## Volume per atom, band gap and density for a set of crystals of space group P3m1 that contain oxygen

Listed below are the volume per atom, band gap and density of 13 crystals of space group P3m1 that contain oxygen, as calculated with AM05 in VASP. Unlike the other columns, the mean atomic mass was not calculated but taken from the formula.

| crystal | volume per atom (Å³) | band gap (eV) | density (g/cm³) | mean atomic mass (u) |
|---|---|---|---|---|
| RbLiSO | 22.963 | 0.95 | 2.539 | 35 |
| Ga2CO | 12.337 | 0.00 | 5.635 | 42 |
| Zn3SnO4 | 13.284 | 0.00 | 5.920 | 47 |
| NaLiSO | 16.873 | 0.31 | 1.919 | 19 |
| AlCuO2 | 10.973 | 0.00 | 4.636 | 31 |
| InCuO2 | 13.717 | 0.00 | 6.366 | 53 |
| Zn3GeO4 | 12.861 | 0.61 | 5.370 | 42 |
| CsLiSO | 25.577 | 1.03 | 3.050 | 47 |
| NbVCO | 9.836 | 0.00 | 7.253 | 43 |
| In2CO | 16.423 | 0.00 | 6.513 | 64 |
| LuYO3 | 12.751 | 4.36 | 8.123 | 62 |
| MgHgO2 | 14.514 | 0.00 | 7.348 | 64 |
| NbAlCO | 12.375 | 0.00 | 4.962 | 37 |

The highest density in the table belongs to LuYO3, at 8.123 g/cm³, and the lowest to NaLiSO, at 1.919 g/cm³. Across the table, a higher mean atomic mass is mostly found in crystals whose density is higher.

Not every pair follows this. Ga2CO has a higher density than CsLiSO, 5.635 g/cm³ against 3.050 g/cm³, yet its mean atomic mass is lower: 42 u against 47 u. For CsLiSO, the heavier atoms are outweighed by a larger volume per atom: 25.577 Å³ against 12.337 Å³ for Ga2CO. This is why CsLiSO is the less dense of the two. Of the entries, 3 contain sulfur. Their mean density is 2.503 g/cm³, while the remaining crystals average 6.213 g/cm³.